**Calculated densities of states near the Fermi level for a set of crystals of three elements**

The following table summarizes calculated densities of states near the Fermi level for 15 crystals of three elements. The calculations employed PBEsol+SOC as implemented in VASP. All calculations were performed on structures previously relaxed at the PBEsol level. The mean atomic mass listed in the table is derived from the composition rather than from the calculations.

```
crystal,structure,DOS within 0.2 eV of the Fermi level (states/eV per atom),mean atomic mass (u)
Co2NiAg,P4/mmm,1.4,71.1
NdCuO3,cubic perovskite,1.3,51.2
CaMn2Bi2,P-3m1,1.2,113.6
Co6PdRu,Pmm2,1.1,70.1
TaNbRu2,P4/mmm,0.9,119.0
TiAlNi6,Pmm2,0.8,53.4
CaMn2P2,P-3m1,0.7,42.4
LiCo2Si,Heusler,0.6,38.2
Al2GaCo3,P4/mmm,0.6,50.1
ZrNbSi2,R-3m,0.5,60.1
Sn3Se2S,P-3m1,0.4,91.0
BaMn2Pb2,I4/mmm,0.4,132.3
LaWO4,Cmmm,0.4,64.5
LaRhSi3,I4mm,0.4,65.2
BaAl2In2,Imm2,0.3,84.2
```

The highest density of states near the Fermi level in the table, 1.4 states/eV per atom, belongs to Co2NiAg, and the lowest, 0.3 states/eV per atom, to BaAl2In2. For the crystals listed, the mean atomic mass shows no evident dependence on the density of states near the Fermi level.